For 14 crystals that contain antimony I have computed the volume per atom and density with optB88-vdW, using CP2K. The results are collected in the table below. The mean atomic mass in the table is not a result of the calculations. It follows directly from the chemical formula.

| crystal | structure | volume per atom (Å³) | mean atomic mass (u) | density (g/cm³) |
|---|---|---|---|---|
| GeBiSbS4 | R3m | 23.8 | 76 | 5.31 |
| InAlSb2 | P3m1 | 33.4 | 96 | 4.79 |
| SrMg2Sb2 | P-3m1 | 31.1 | 76 | 4.06 |
| AlGa4Sb5 | R3m | 30.5 | 91 | 4.97 |
| SrCu2Sb2 | P-3m1 | 25.7 | 92 | 5.92 |
| NbSbN2Cl2 | R3m | 17.9 | 52 | 4.85 |
| InSb | zinc blende | 37.0 | 118 | 5.31 |
| Ga2BiSb | P-4m2 | 32.2 | 118 | 6.06 |
| GaIn5SbAs5 | P3m1 | 30.0 | 95 | 5.25 |
| GaInSbP | R3m | 28.6 | 84 | 4.90 |
| BSb | wurtzite | 18.7 | 66 | 5.89 |
| GeBi2Sb2Te7 | P3m1 | 34.5 | 136 | 6.53 |
| Ag3Sb | Pmm2 | 20.8 | 111 | 8.88 |
| SrZn2Sb2 | P-3m1 | 28.3 | 92 | 5.42 |

No crystal in the table exceeds InSb in volume per atom (37.0 Å³), and none falls below NbSbN2Cl2 (17.9 Å³). By and large, volume per atom and mean atomic mass move in the same direction in this table. A counterexample: SrMg2Sb2 (volume per atom 31.1 Å³, mean atomic mass 76 u) and Ag3Sb (volume per atom 20.8 Å³, mean atomic mass 111 u). The volume per atom of SrMg2Sb2 is larger, yet its mean atomic mass is lower. If I take only the 4 crystals that contain indium, the mean volume per atom comes to 32.2 Å³. The remaining crystals give a mean of 26.4 Å³.